A table of change in volume per atom and distance to the site's neighbours for germanium-doped crystals

The table lists the change in volume per atom and distance to the site's neighbours of 10 germanium-doped crystals, all calculated with PBEsol in GPAW.

```
crystal     crystal structure                                                               defect  change in volume (%)  mean distance to neighbours (Å)
YPO4                 I4_1/amd                                           Ge-doped, cell of 36 atoms                   2.4                           1.7568
AlP               zinc blende                                           Ge-doped, cell of 32 atoms                   1.0                           2.4424
MnAlCoSi                F-43m                                           Ge-doped, cell of 32 atoms                   0.7                           2.4485
AlGa2As3                I-4m2  Ge-doped, −1.2% biaxial strain in the (001) plane, cell of 30 atoms                   0.8                           2.4901
AgGaS2                  I-42d                                           Ge-doped, cell of 32 atoms                   0.8                           2.4944
InCuSe2                 I-42d                                           Ge-doped, cell of 32 atoms                  -0.5                           2.5701
Li2GaAu                 F-43m                                           Ge-doped, cell of 32 atoms                   0.0                           2.6661
KAlTe2                 I4/mcm    Ge-doped, −2% biaxial strain in the (001) plane, cell of 32 atoms                   0.4                           2.7428
Zr3Ga2                 P4/mbm                                           Ge-doped, cell of 30 atoms                  -0.3                           2.7962
GaIn2Te2Se               P3m1                                           Ge-doped, cell of 24 atoms                   0.2                           2.8890
```

Among these crystals, Ge-doped YPO4 has the smallest distance to the site's neighbours, 1.7568 Å, and Ge-doped GaIn2Te2Se the largest, 2.8890 Å. Crystals with a larger change in volume per atom tend to have a smaller distance to the site's neighbours. Not every pair fits, however. Compared with Ge-doped InCuSe2, Ge-doped GaIn2Te2Se has the larger change in volume per atom, 0.2 % against -0.5 %, and still its distance to the site's neighbours of 2.8890 Å is larger than the 2.5701 Å of Ge-doped InCuSe2. Among the crystals, 5 contain gallium. Their distance to the site's neighbours averages 2.6672 Å, while that of the others averages 2.3921 Å.